Table of band gaps for crystals that contain selenium

Values of band gaps for 10 crystals that contain selenium follow. They were calculated with G0W0@PBE in VASP. Structures were relaxed beforehand with r2SCAN+D3(BJ). Mean atomic masses follow from the formulas, not from the calculations.

| crystal | structure | mean atomic mass (u) | band gap (eV) |
|---|---|---|---|
| W3MoTeSe3S4 | Pm | 95.02 | 1.093 |
| InSe | P6_3/mmc | 96.90 | 1.095 |
| Sn3Se4S2 | P-3m1 | 81.79 | 1.187 |
| W4Se3S5 | Pm | 94.38 | 1.328 |
| In2SeS | P-3m1 | 85.17 | 1.330 |
| ZrSeS | C2/m | 67.42 | 1.353 |
| Se5S | P1 | 71.15 | 1.777 |
| In4SeS3 | P1 | 79.30 | 1.825 |
| H2Se | P4_2nm | 27.00 | 5.577 |
| H2SeO3 | P1 | 21.50 | 6.752 |

A higher mean atomic mass tends to go with a smaller band gap, with some exceptions. The trend does not hold for In4SeS3 and ZrSeS. In4SeS3 has the higher mean atomic mass, 79.30 u against 67.42 u, but its band gap is larger, 1.825 eV against 1.353 eV.